### Results for crystals of three elements: density, mean nearest-neighbour distance and density of states near the Fermi level

For 13 crystals of three elements, the density, mean nearest-neighbour distance and density of states near the Fermi level were calculated with OFR2, using VASP 6.6.1. The results are given in the table below.

| crystal | structure | density (g/cm³) | mean nearest-neighbour distance (Å) | DOS within 0.2 eV of the Fermi level (states/eV per atom) |
|---|---|---|---|---|
| TiAl5Rh | P4/mmm | 4.28 | 2.569 | 0.37 |
| Cu3SbSe4 | I-42m | 5.86 | 2.410 | 0.32 |
| Ti3AsO2 | P-3m1 | 5.87 | 2.213 | 0.79 |
| Ti3SbO2 | P-3m1 | 6.47 | 2.257 | 0.82 |
| Li2AlPt | F-43m | 7.22 | 2.602 | 0.34 |
| V2InN | P6_3/mmc | 7.42 | 2.223 | 0.76 |
| Zr2InN | P6_3/mmc | 7.51 | 2.474 | 0.41 |
| Hf2Al3Pd | R-3m | 9.06 | 2.719 | 0.82 |
| MnInCo2 | Heusler | 9.31 | 2.554 | 0.85 |
| ZrHf2N | Cmmm | 11.08 | 2.224 | 0.44 |
| MnCo2Pb | Heusler | 11.59 | 2.605 | 0.40 |
| Hf2InC | P6_3/mmc | 11.61 | 2.471 | 0.25 |
| Hf2TlC | P6_3/mmc | 13.66 | 2.474 | 0.25 |

Knowing the density of states near the Fermi level of a crystal in this table says little about its density.